The table lists 11 crystals of three elements together with their densities of states near the Fermi level, calculated with PBEsol in SIESTA 5.4.2. The structures used here are those obtained earlier by relaxation with PBE. No calculation enters the mean atomic mass, which is given by the formula of each crystal.

| crystal | structure | mean atomic mass (u) | DOS within 0.2 eV of the Fermi level (states/eV per atom) |
|---|---|---|---|
| MgPt4Sn | F-43m | 153.89 | 0.69 |
| HfPtGe2 | Pmn2_1 | 129.71 | 0.39 |
| Ga2BiAs | R3m | 105.84 | 0.12 |
| NiPdSn2 | Pmc2_1 | 100.63 | 0.31 |
| Ta4WC5 | R-3m | 96.77 | 0.40 |
| Mn4Zn3Au | P4/mmm | 76.61 | 0.61 |
| NaW2S4 | P2/m | 74.13 | 0.62 |
| CsAgF3 | I4/mcm | 59.55 | 0.22 |
| HfTiSi4 | Amm2 | 56.45 | 0.24 |
| ZnCu2O3 | Immm | 40.08 | 0.60 |
| Ti3GaN4 | Pm-3m | 33.67 | 0.43 |

The density of states near the Fermi level ranges from 0.12 states/eV per atom for Ga2BiAs to 0.69 states/eV per atom for MgPt4Sn. No systematic dependence of the mean atomic mass on the density of states near the Fermi level can be discerned among the crystals listed.